Silicon-doped crystals: change in volume per atom and substitution energy

Listed: change in volume per atom and substitution energy of 13 silicon-doped crystals. All values were calculated with MACE-MPA-0 in MACE 0.3.16.

```
crystal      crystal structure                                                               defect  change in volume (%)  substitution energy (eV)
Ga3AlN4                     Pm                                           Si-doped, cell of 32 atoms                -1.394                      -1.2
Sc6In2O                  Fm-3m                                           Si-doped, cell of 36 atoms                -1.624                      -0.1
Al2Ga3As5                 Imm2                                           Si-doped, cell of 30 atoms                -1.208                       0.8
AlIn5As4P2                Pmm2                                           Si-doped, cell of 24 atoms                -2.750                       0.8
Al2Ga3InSb6               P31m                                           Si-doped, cell of 36 atoms                -0.297                       1.0
ZnGa2Te4                   I-4                                           Si-doped, cell of 35 atoms                -0.833                       1.1
Ga2In4As5P                P3m1                                           Si-doped, cell of 36 atoms                -0.307                       1.2
AlIn2As3                 I-4m2                                           Si-doped, cell of 30 atoms                 0.057                       1.3
AlGaIn2O6                P-6m2                                           Si-doped, cell of 40 atoms                -0.099                       1.3
KNaMg2As2                 Pmm2  Si-doped, −1.5% biaxial strain in the (100) plane, cell of 24 atoms                 0.430                       1.9
AlGa2AsN2                 P3m1                                           Si-doped, cell of 24 atoms                 6.346                       2.2
Zr2HfCN2                 P-3m1                                           Si-doped, cell of 24 atoms                 3.810                       3.4
Zr3Hf3N4O6                  Cm                                           Si-doped, cell of 32 atoms                 0.067                       5.7
```

A higher substitution energy tends to go with a larger change in volume per atom, though not in every case. Against the tendency, the change in volume per atom of Si-doped AlIn5As4P2 is smaller than that of Si-doped Ga3AlN4 (-2.750 % against -1.394 %), although Si-doped AlIn5As4P2 has the higher substitution energy (0.8 eV against -1.2 eV). A further exception is found for Si-doped Zr3Hf3N4O6 and Si-doped AlGa2AsN2: Si-doped Zr3Hf3N4O6 has the higher substitution energy (5.7 eV against 2.2 eV), yet its change in volume per atom is smaller than that of Si-doped AlGa2AsN2 (0.067 % against 6.346 %). Si-doped AlGa2AsN2 has the largest change in volume per atom (6.346 %) and Si-doped AlIn5As4P2 the smallest change in volume per atom (-2.750 %). The defects are neutral, and their energies are for atoms exchanged with the pure elements.